# Crystals of space group R3m: densities of states near the Fermi level

The values of densities of states near the Fermi level shown here for 17 crystals of space group R3m were obtained from calculations with r2SCAN, run in VASP. The crystal structures used here had been relaxed beforehand with PBEsol. The mean atomic mass in the table comes from the formula of each crystal rather than from the calculations.

| crystal | mean atomic mass (u) | DOS within 0.2 eV of the Fermi level (states/eV per atom) |
|---|---|---|
| Al5NiCu | 36.74 | 0.34 |
| Si3GeSn2C4 | 44.23 | 0.09 |
| Ga2PN | 46.11 | 0.06 |
| Si4Ge5C | 48.75 | 0.05 |
| CeGa3B3 | 54.53 | 0.71 |
| Si3Ge4Sn2C | 62.42 | 0.10 |
| Li2Ga2CdSn | 64.07 | 0.34 |
| CoNi2Pd | 70.68 | 1.10 |
| AlCu5AgSn | 71.41 | 0.24 |
| FeBiS3 | 72.20 | 0.29 |
| NiCu2Ag | 73.41 | 0.51 |
| Ga2Sb3As2P3 | 74.75 | 0.21 |
| Co2NiRu2 | 75.74 | 1.06 |
| Ga4InSb3P2 | 82.09 | 0.02 |
| Li2CdSnPb2 | 109.90 | 0.30 |
| Hg2PCl | 116.90 | 0.14 |
| ZnSnBi2 | 150.51 | 0.12 |

In this table, mean atomic mass and density of states near the Fermi level show no clear relation to each other. For CoNi2Pd and AlCu5AgSn, the mean atomic mass is nearly equal (70.68 u against 71.41 u), whereas the density of states near the Fermi level differs markedly (1.10 states/eV per atom against 0.24 states/eV per atom).